**Surface energy, ionisation energy, mean nearest-neighbour distance and band gap across a set of films with (10-11) faces**

We start from 14 films with (10-11) faces. For each of them the table gives the surface energy, ionisation energy, mean nearest-neighbour distance and band gap, calculated at the PBE level with VASP.

```
crystal          crystal structure    film  surface energy (J/m²)  ionisation energy (eV)  mean nearest-neighbour distance (Å)  band gap (eV)
Rb2O(10-11)                   R-3m  10.9 Å                  0.162                    1.77                               2.7189           0.31
CaZn2Sb2(10-11)              P-3m1  10.4 Å                  0.279                    4.04                               2.7589           0.43
Hf2P2S(10-11)                P-3m1   6.2 Å                  0.869                    3.78                               2.4572           0.46
BaCd2P2(10-11)               P-3m1  10.3 Å                  0.352                    3.71                               2.7571           0.98
ZnSnO3(10-11)                  R-3   8.8 Å                  1.453                    6.82                               2.0096           1.20
In2S3(10-11)                  R-3c   5.5 Å                  0.268                    6.10                               2.4723           1.39
Al4C3(10-11)                  R-3m  11.5 Å                  1.458                    4.28                               1.9635           1.51
In2O3(10-11)                  R-3c   6.9 Å                  0.812                    7.83                               2.1279           1.62
Ga2O3(10-11)                  R-3c   8.4 Å                  1.151                    7.34                               1.8670           1.77
NaSbO3(10-11)                  R-3   9.0 Å                  0.918                    6.25                               2.0457           1.85
AlGaO3(10-11)                  R-3   4.1 Å                  1.078                    6.14                               1.8507           2.40
Al2S3(10-11)                  R-3c   7.5 Å                  0.116                    6.84                               2.3518           2.69
LiNbO3(10-11)                  R-3   4.3 Å                  0.681                    7.10                               1.8648           3.18
Al2O3(10-11)                  R-3c   6.0 Å                  1.111                    8.08                               1.8188           4.83
```

The ionisation energy is highest for Al2O3(10-11), at 8.08 eV, and lowest for Rb2O(10-11), at 1.77 eV. Compare the ionisation energy with the band gap: where one is higher, the other is usually larger too. A counterexample is found in In2O3(10-11) and AlGaO3(10-11): 7.83 eV against 6.14 eV in ionisation energy, so In2O3(10-11) has the higher ionisation energy, but 1.62 eV against 2.40 eV in band gap, so its band gap is smaller. One more exception: the ionisation energy is higher for CaZn2Sb2(10-11) (4.04 eV) than for BaCd2P2(10-11) (3.71 eV), but the band gap of CaZn2Sb2(10-11), 0.43 eV, is smaller than the 0.98 eV found for BaCd2P2(10-11).